### Crystals of space group I-4m2 compared by band gap and formation energy

For 8 crystals of space group I-4m2, we calculated the band gap and formation energy with PBE+D3, using CP2K 2026.2, and collect the results here. No calculation is needed for the mean atomic mass, which the formula fixes.

| crystal | band gap (eV) | mean atomic mass (u) | formation energy (eV/atom) |
|---|---|---|---|
| Zn4SbBr2N | 0.00 | 69.6 | −0.065 |
| Cd4SbBr2N | 0.00 | 93.2 | −0.074 |
| GaIn2P3 | 0.66 | 65.4 | −0.306 |
| ZnHg2Te3 | 0.00 | 141.6 | −0.306 |
| Al2InP2N | 0.28 | 40.8 | −0.498 |
| LaGa3Cu | 0.00 | 82.3 | −0.555 |
| Ge2CO2 | 1.38 | 37.9 | −0.611 |
| MgCd2Se3 | 1.11 | 81.0 | −0.813 |

On the whole, entries whose mean atomic mass is higher show a smaller band gap. MgCd2Se3 runs against this trend: its mean atomic mass is higher than that of Al2InP2N (81.0 u against 40.8 u), yet its band gap, at 1.11 eV, is larger than the 0.28 eV of Al2InP2N. LaGa3Cu and MgCd2Se3 have nearly the same mean atomic mass (82.3 u and 81.0 u) but clearly different band gaps (0.00 eV and 1.11 eV). The band gaps here come from PBE+D3, which usually gives values smaller than measured ones. Some of these crystals exist only on paper, and calculations like these cannot tell which ones can be made.